### Data set: net spin moments per atom of crystals of three elements

The data set covers 10 crystals of three elements. Their net spin moments per atom are computed values, from LDA+U calculations run in GPAW 26.7.0. Structures were taken as relaxed with PBE prior to the calculations reported here. The mean atomic mass is not a calculated result. It follows directly from the chemical formula.

```
crystal	structure	mean atomic mass (u)	net moment per atom (μB)
Ta2Cu2O7	C2/m	54.63	0.00
TiVO4	P-42_1m	27.13	0.17
Li3CuF6	Pna2_1	19.84	0.20
Li3CuF6	P2_1/c	19.84	0.20
Li4CoF7	F-43m	18.31	0.33
Al2FeF9	P-3m1	23.40	0.42
MgFeO2	R-3m	28.04	1.00
BaMn2O3	Cmmm	49.20	1.45
SrMn2O3	Cmmm	40.92	1.48
Fe2OF3	Cmcm	30.78	1.50
```

Across these entries, net spin moment per atom does not follow mean atomic mass in any obvious way.